## Results for crystals of three elements: formation energy and mean nearest-neighbour distance

Here you find 15 crystals of three elements, each with its formation energy and mean nearest-neighbour distance. These numbers come from MACE-MPA-0 calculations run in MACE 0.3.16.

```json
[
  {"crystal": "AlGaO3 (Pmn2_1)", "formation energy (eV/atom)": -2.516, "mean nearest-neighbour distance (Å)": 1.7559},
  {"crystal": "ZrGe3O8 (Cmmm)", "formation energy (eV/atom)": -2.129, "mean nearest-neighbour distance (Å)": 1.9337},
  {"crystal": "In3BN4 (P3m1)", "formation energy (eV/atom)": 0.212, "mean nearest-neighbour distance (Å)": 1.9497},
  {"crystal": "WMoN (P2/m)", "formation energy (eV/atom)": -0.166, "mean nearest-neighbour distance (Å)": 2.1591},
  {"crystal": "HfMo3N4 (C2/m)", "formation energy (eV/atom)": -0.588, "mean nearest-neighbour distance (Å)": 2.1976},
  {"crystal": "Co2SiGe (P2_1/c)", "formation energy (eV/atom)": -0.380, "mean nearest-neighbour distance (Å)": 2.2945},
  {"crystal": "Ta2AlC (P6_3/mmc)", "formation energy (eV/atom)": -0.572, "mean nearest-neighbour distance (Å)": 2.3454},
  {"crystal": "Au2GeP2 (Cmcm)", "formation energy (eV/atom)": -0.020, "mean nearest-neighbour distance (Å)": 2.3510},
  {"crystal": "YGaP2 (P3m1)", "formation energy (eV/atom)": -0.626, "mean nearest-neighbour distance (Å)": 2.4890},
  {"crystal": "Fe2Co3Ni3 (Fmmm)", "formation energy (eV/atom)": -0.032, "mean nearest-neighbour distance (Å)": 2.5009},
  {"crystal": "CoNi9Pt2 (P4/mmm)", "formation energy (eV/atom)": -0.041, "mean nearest-neighbour distance (Å)": 2.5194},
  {"crystal": "Si3Ge2Sn5 (R3m)", "formation energy (eV/atom)": 0.113, "mean nearest-neighbour distance (Å)": 2.5480},
  {"crystal": "Ca2MgS3 (Cc)", "formation energy (eV/atom)": -1.723, "mean nearest-neighbour distance (Å)": 2.5652},
  {"crystal": "Mg7Se6S (Imm2)", "formation energy (eV/atom)": -1.281, "mean nearest-neighbour distance (Å)": 2.5658},
  {"crystal": "Mg2PbP2 (P-4m2)", "formation energy (eV/atom)": -0.277, "mean nearest-neighbour distance (Å)": 2.7304}
]
```

The highest formation energy in the table belongs to In3BN4, with 0.212 eV/atom, and the lowest to AlGaO3, with -2.516 eV/atom. For these crystals, the mean nearest-neighbour distance and the formation energy appear to be unrelated. ZrGe3O8 has a mean nearest-neighbour distance of 1.9337 Å and In3BN4 one of 1.9497 Å, nearly the same. The formation energy, however, comes out as -2.129 eV/atom for ZrGe3O8 and 0.212 eV/atom for In3BN4.